**Work function and density of states near the Fermi level of films with (001) faces**

Each row of the table is one of 9 films with (001) faces, and the columns give the work function and density of states near the Fermi level. All values come from calculations with AM05, run in SIESTA. Structural relaxation was done beforehand with PBE, and the values here were calculated on those structures.

<table>
<tr><th>crystal</th><th>crystal structure</th><th>film</th><th>work function (eV)</th><th>DOS within 0.2 eV of the Fermi level (states/eV per atom)</th></tr>
<tr><td>TiSi(001)</td><td>Pnma</td><td>5.0 Å</td><td>4.04</td><td>1.22</td></tr>
<tr><td>Cr2Fe3Sb10(001)</td><td>–</td><td>8 Å, Cr at the surface</td><td>3.90</td><td>1.02</td></tr>
<tr><td>Fe4Co(001)</td><td>I4/mmm</td><td>21.4 Å</td><td>3.45</td><td>0.87</td></tr>
<tr><td>Ni3Au2Sn2(001)</td><td>C2/m</td><td>10.0 Å</td><td>4.16</td><td>0.75</td></tr>
<tr><td>TiN(001)</td><td>rock salt</td><td>8.5 Å</td><td>2.68</td><td>0.55</td></tr>
<tr><td>SrPtSi(001)</td><td>P2_13</td><td>9.8 Å</td><td>2.85</td><td>0.52</td></tr>
<tr><td>NiSi(001)</td><td>Pnma</td><td>8.4 Å</td><td>4.27</td><td>0.47</td></tr>
<tr><td>ZrSi2(001)</td><td>Cmcm</td><td>9.2 Å</td><td>4.09</td><td>0.38</td></tr>
<tr><td>HfN(001)</td><td>rock salt</td><td>6.8 Å</td><td>2.09</td><td>0.25</td></tr>
</table>

Comparing the density of states near the Fermi level with the work function across the table, no clear pattern appears. NiSi(001) has the largest work function in this set, 4.27 eV, while HfN(001) has the smallest, 2.09 eV.